# Crystals with the spinel structure: mean nearest-neighbour distance and formation energy

What follows is a table of mean nearest-neighbour distance and formation energy for 14 crystals with the spinel structure, computed with MACE-MPA-0 in MACE 0.3.16.

```
crystal   mean nearest-neighbour distance (Å)  formation energy (eV/atom)
LiTi2O4                                2.0095                       -3.00
HfZn2O4                                2.0271                       -2.29
ZnGa2O4                                2.0089                       -1.94
Sc2ZnS4                                2.4367                       -1.60
MgCu2O4                                1.9955                       -1.15
Zr2CuSe4                               2.4943                       -1.10
ZnRh2O4                                2.0435                       -1.05
Zr2AuSe4                               2.6188                       -1.04
CuRh2O4                                2.0375                       -0.81
ZnIn2S4                                2.4677                       -0.63
In2CdS4                                2.5869                       -0.61
Mn2ZnSe4                               2.5125                       -0.53
CaNi2Se4                               2.5275                       -0.48
CuRh2Se4                               2.4557                       -0.40
```

There is a tendency for a higher formation energy to go with a larger mean nearest-neighbour distance. It is a tendency, not a strict rule. The tendency does not hold for CuRh2Se4 and Zr2AuSe4. Although CuRh2Se4 has a higher formation energy (-0.40 eV/atom against -1.04 eV/atom), its mean nearest-neighbour distance (2.4557 Å) is smaller than that of Zr2AuSe4 (2.6188 Å). A similar formation energy does not guarantee a similar mean nearest-neighbour distance. ZnRh2O4 and Zr2AuSe4 sit at -1.05 eV/atom and -1.04 eV/atom, yet their mean nearest-neighbour distance values are 2.0435 Å and 2.6188 Å.